For 11 crystals of space group R-3m, the table gives the volume per atom, shear modulus and bulk modulus. These are calculated values, obtained with PET-MAD-S 1.6 in UPET 0.3.1.

```json
[
  {"crystal": "ScGaSb2", "volume per atom (Å³)": 24.9, "shear modulus (GPa)": 25, "bulk modulus (GPa)": 63.4},
  {"crystal": "ZnCN2", "volume per atom (Å³)": 10.6, "shear modulus (GPa)": 37, "bulk modulus (GPa)": 119.1},
  {"crystal": "AlAgTe2", "volume per atom (Å³)": 24.9, "shear modulus (GPa)": 24, "bulk modulus (GPa)": 58.0},
  {"crystal": "HgPbTe2", "volume per atom (Å³)": 31.7, "shear modulus (GPa)": 5, "bulk modulus (GPa)": 43.7},
  {"crystal": "ScGaP2", "volume per atom (Å³)": 18.0, "shear modulus (GPa)": 27, "bulk modulus (GPa)": 101.4},
  {"crystal": "PdPt4", "volume per atom (Å³)": 15.3, "shear modulus (GPa)": 32, "bulk modulus (GPa)": 205.0},
  {"crystal": "Mg4GaSb", "volume per atom (Å³)": 24.0, "shear modulus (GPa)": 32, "bulk modulus (GPa)": 46.2},
  {"crystal": "HfNbV4", "volume per atom (Å³)": 15.8, "shear modulus (GPa)": 49, "bulk modulus (GPa)": 127.8},
  {"crystal": "MgZnO2", "volume per atom (Å³)": 9.5, "shear modulus (GPa)": 91, "bulk modulus (GPa)": 169.9},
  {"crystal": "ScGaAs2", "volume per atom (Å³)": 19.8, "shear modulus (GPa)": 24, "bulk modulus (GPa)": 88.6},
  {"crystal": "NaLiCo2O4", "volume per atom (Å³)": 8.6, "shear modulus (GPa)": 92, "bulk modulus (GPa)": 149.3}
]
```

The bulk modulus ranges from 43.7 GPa for HgPbTe2 up to 205.0 GPa for PdPt4. If we compare two crystals, the one with the higher bulk modulus will in most cases have the smaller volume per atom. PdPt4 and NaLiCo2O4 go against the tendency. Although the bulk modulus of PdPt4 is higher (205.0 GPa versus 149.3 GPa), its volume per atom is larger than that of NaLiCo2O4 (15.3 Å³ versus 8.6 Å³). Of the crystals in the table, 4 contain gallium. Their mean bulk modulus is 74.9 GPa, while that of the others is 124.7 GPa. Consider the series ScGaP2 101.4 GPa, ScGaAs2 88.6 GPa, ScGaSb2 63.4 GPa. Here one element is replaced by the next one down its group, and each time the bulk modulus decreases.